Below are the band gaps of 10 crystals of space group Pnma. They were calculated, not measured. The method was HSE06, and the program was VASP. The geometries come from a prior relaxation with PBE. Mean atomic masses come from the formulas alone. No calculation was needed for them.

| crystal | band gap (eV) | mean atomic mass (u) |
|---|---|---|
| Na2S | 3.1 | 26 |
| SrCO3 | 6.4 | 30 |
| GeF2 | 5.1 | 37 |
| YCoO3 | 3.1 | 39 |
| SrZrO3 | 5.2 | 45 |
| BaF2 | 8.9 | 58 |
| CuSbS2 | 1.7 | 62 |
| ZrPbS3 | 2.1 | 79 |
| CuBiS2 | 1.3 | 84 |
| AgTe | 0.8 | 118 |

No crystal in the table exceeds the band gap of BaF2, which is 8.9 eV. None falls below that of AgTe, which is 0.8 eV. Where the mean atomic mass is higher, the band gap is mostly smaller. BaF2 and Na2S go against this tendency. BaF2 has the higher mean atomic mass, 58 u against 26 u. Yet its band gap is larger, 8.9 eV against 3.1 eV. The 4 crystals that contain sulfur have a mean band gap of 2.0 eV. The others have a mean of 4.9 eV.